### Volume per atom and minimum direct gap in crystals that contain indium

For 15 crystals that contain indium I give here the volume per atom and minimum direct gap. The values come from my own calculations with PBE, run in the unnamed code. I did not calculate the mean atomic mass: it follows from the formula alone. Densities from PBE are usually slightly too low, since its volumes are usually slightly larger than measured.

| crystal | structure | mean atomic mass (u) | volume per atom (Å³) | minimum direct gap (eV) |
|---|---|---|---|---|
| Ba2YInTe5 | Cmc2_1 | 124.0 | 37.341 | 0.73 |
| KIn2AgTe4 | I-4 | 110.9 | 39.860 | 0.47 |
| LiInSe2 | R-3m | 69.9 | 22.134 | 1.04 |
| Lu4NbInO10 | Cc | 66.7 | 15.721 | 2.97 |
| In2S3 | Cc | 65.2 | 28.065 | 1.02 |
| GaInP2 | P-4m2 | 61.6 | 23.549 | 0.76 |
| TaInO4 | P2/c | 60.0 | 12.478 | 3.73 |
| Al2Ga2InAs2P3 | Cm | 55.1 | 22.926 | 1.09 |
| ScAlIn2N4 | P2/m | 44.7 | 11.537 | 1.21 |
| Sc4In3N7 | C2/m | 44.5 | 12.158 | 1.71 |
| ScInO3 | P6_3/mmc | 41.6 | 13.174 | 2.24 |
| YSc5In2N8 | R3m | 41.0 | 12.266 | 1.32 |
| AlIn2BN4 | Cm | 40.4 | 12.050 | 0.67 |
| InPO3 | R32 | 38.8 | 12.337 | 1.20 |
| Al3InN4 | Pm | 31.5 | 11.872 | 2.01 |

I see a general tendency for the mean atomic mass to be higher in crystals whose volume per atom is larger. Compare InPO3 and ScAlIn2N4. Although the volume per atom of InPO3 (12.337 Å³) is larger than that of ScAlIn2N4 (11.537 Å³), the mean atomic mass of InPO3 (38.8 u) is lower than that of ScAlIn2N4 (44.7 u). A mean volume per atom of 11.977 Å³ for the 5 crystals that contain nitrogen stands against a mean of 22.759 Å³ for all others. Of the crystals listed, KIn2AgTe4 has the largest volume per atom, 39.860 Å³, and ScAlIn2N4 the smallest, 11.537 Å³.